### Crystals of the Cu3Au type that contain palladium: volume per atom and transverse speed of sound

Calculations with PET-MAD-S 1.6 in UPET provided the volume per atom and transverse speed of sound for the 9 crystals of the Cu3Au type that contain palladium in the following table.

```
crystal  volume per atom (Å³)  transverse speed of sound (km/s)
ScPd3                  15.689                               2.5
Cu3Pd                  12.362                               2.3
Cd3Pd                  18.641                               1.5
Pd3Sn                  16.054                               2.2
LaPd3                  18.495                               2.1
AgPd3                  15.522                               1.9
Au3Pd                  17.079                               1.3
Ag3Pd                  16.737                               1.7
LuPd3                  16.631                               2.1
```

At 18.641 Å³, the volume per atom of Cd3Pd is the largest in the table, while Cu3Pd has the smallest, 12.362 Å³. Where the volume per atom is larger, the transverse speed of sound is in most cases lower. For Pd3Sn and AgPd3, the tendency is reversed. Although Pd3Sn has the larger volume per atom (16.054 Å³ against 15.522 Å³), its transverse speed of sound of 2.2 km/s is higher than that of AgPd3, 1.9 km/s. An exception of the same kind is LaPd3 compared with Ag3Pd. Here LaPd3 has the larger volume per atom (18.495 Å³ against 16.737 Å³ for Ag3Pd), and its transverse speed of sound is nevertheless higher (2.1 km/s against 1.7 km/s). Although the volume per atom of Cd3Pd (18.641 Å³) is close to that of LaPd3 (18.495 Å³), their transverse speed of sound differs clearly, at 1.5 km/s and 2.1 km/s.